## Table of calculated lattice parameter c, volume per atom and density for crystals of space group P4/nmm that contain silicon

Listed below are the lattice parameter c, volume per atom and density of 9 crystals of space group P4/nmm that contain silicon, as calculated with LDA using VASP.

| crystal | c (Å) | volume per atom (Å³) | density (g/cm³) |
|---|---|---|---|
| NaCdSi | 7.32 | 21.61 | 4.2 |
| CoNiSi4 | 10.69 | 12.47 | 5.1 |
| TaSiAs | 7.81 | 15.63 | 10.1 |
| TaSiP | 7.66 | 14.66 | 9.1 |
| NaSiSn | 6.78 | 25.38 | 3.7 |
| ZrVSi | 7.14 | 15.63 | 6.0 |
| LiBe2SiGe | 10.00 | 13.51 | 3.1 |
| NaAlSi | 7.19 | 19.87 | 2.2 |
| TaSiSb | 8.08 | 17.66 | 10.4 |

Where the lattice parameter c is larger, the volume per atom is mostly smaller. An exception to this trend is NaCdSi: its lattice parameter c is larger than that of ZrVSi (7.32 Å vs 7.14 Å), yet its volume per atom is larger (21.61 Å³ vs 15.63 Å³). With 10.69 Å, CoNiSi4 has the largest lattice parameter c of all crystals in the table, whereas the lattice parameter c of NaSiSn is smallest, at 6.78 Å. The 3 crystals that contain sodium have a mean lattice parameter c of 7.10 Å, whereas the mean for the remaining crystals is 8.56 Å. A monotonic increase of the lattice parameter c is found down the group in the series TaSiP 7.66 Å, TaSiAs 7.81 Å, TaSiSb 8.08 Å.

Calculations with LDA typically give slightly too small volumes and, as a consequence, slightly too high densities.